Crystals of space group P6_3mc that contain carbon: minimum optical phonon frequencies

Calculations with MACE-MPA-0 in MACE give the minimum optical phonon frequencies shown here. The set holds 17 crystals of space group P6_3mc that contain carbon. The formula fixes the mean atomic mass. It is not an output of the calculations.

| crystal | min. optical phonon at Γ (cm⁻¹) | mean atomic mass (u) |
|---|---|---|
| VAlC2 | 124 | 25.49 |
| ScAlCO | 114 | 24.99 |
| ZrC | 94 | 51.62 |
| NbCrAlC | 83 | 45.97 |
| MoSiC2 | 81 | 37.01 |
| TiMoSiC | 79 | 45.98 |
| VGaC2 | 78 | 36.17 |
| TiAlWC | 69 | 67.67 |
| TaCrAlC | 68 | 67.98 |
| AlInCO | 64 | 42.45 |
| NbAlWC | 63 | 78.93 |
| CrAlWC | 62 | 68.71 |
| SnC | 58 | 65.36 |
| ZrAlWC | 56 | 78.51 |
| AlTlCO | 35 | 64.84 |
| HfSiC2 | 28 | 57.65 |
| HfTiMoC | -42 | 83.58 |

VAlC2 has the highest minimum optical phonon frequency in the table, at 124 cm⁻¹. HfTiMoC has the lowest minimum optical phonon frequency, at -42 cm⁻¹. In most cases, the mean atomic mass is lower when the minimum optical phonon frequency is higher. This is a tendency, not a law. Take NbAlWC and HfSiC2. NbAlWC has the higher minimum optical phonon frequency, 63 cm⁻¹ against 28 cm⁻¹. But its mean atomic mass is higher, 78.93 u against 57.65 u. A mean minimum optical phonon frequency of 35 cm⁻¹ holds for the 3 crystals that contain titanium. The remaining crystals average 72 cm⁻¹.

Read negative values in the table as imaginary frequencies. When one appears, the structure cannot be stable in this arrangement.